# Table of volume per atom and effective hole mass for crystals that contain tellurium

This entry records volume per atom and effective hole mass of 6 crystals that contain tellurium. The values were calculated with LDA, using VASP 6.6.1.

| crystal | volume per atom (Å³) | hole mass (mₑ) |
|---|---|---|
| AlGaAg2Te4 (I-4) | 29.1 | 0.151 |
| Zn6Te4SeS (P3) | 24.6 | 0.233 |
| Zn8Cd2Te3Se4S3 (Pm) | 23.3 | 0.327 |
| ZrHfTeSO2 (P2_1) | 16.2 | 0.560 |
| Zr2TeSO2 (P2_1) | 16.4 | 0.583 |
| MoTeSe (P-6m2) | 21.6 | 0.726 |

The largest volume per atom was found for AlGaAg2Te4, at 29.1 Å³. The smallest volume per atom was that of ZrHfTeSO2, at 16.2 Å³. On the whole, a larger volume per atom went with a smaller effective hole mass in this table. The comparison of MoTeSe with ZrHfTeSO2 ran the other way. With 21.6 Å³ against 16.2 Å³, MoTeSe had the larger volume per atom, yet its effective hole mass of 0.726 mₑ was larger than the 0.560 mₑ of ZrHfTeSO2.